# Maximum atomic spin moment and Fermi velocity of crystals of space group R-3m

This table gives calculated values of the maximum atomic spin moment and Fermi velocity for 9 crystals of space group R-3m. The calculations used r2SCAN as implemented in VASP 6.6.1. The crystal structures had been relaxed with LDA before these calculations.

\begin{tabular}{lrr}
\hline
crystal & max. spin moment of an atom (μB) & mean Fermi velocity (×10⁵ m/s) \\
\hline
NaSmS2 & 4.9 & 1.11 \\
Fe2CO & 2.1 & 1.83 \\
MnW3 & 2.3 & 4.61 \\
NiPd & 0.9 & 4.71 \\
NbCrN2 & 2.4 & 4.75 \\
FeW3 & 2.6 & 5.44 \\
NiPt & 0.9 & 5.46 \\
Fe3Rh & 2.8 & 5.50 \\
Fe3Co & 2.6 & 6.29 \\
\hline
\end{tabular}

Of the crystals in the table, Fe3Co has the highest Fermi velocity at 6.29 ×10⁵ m/s, and NaSmS2 has the lowest, at 1.11 ×10⁵ m/s. The maximum atomic spin moment does not follow the Fermi velocity in any clear way for these crystals. With 5.44 ×10⁵ m/s and 5.46 ×10⁵ m/s, FeW3 and NiPt are nearly matched in Fermi velocity. In maximum atomic spin moment, however, they differ clearly: 2.6 μB for FeW3 and 0.9 μB for NiPt.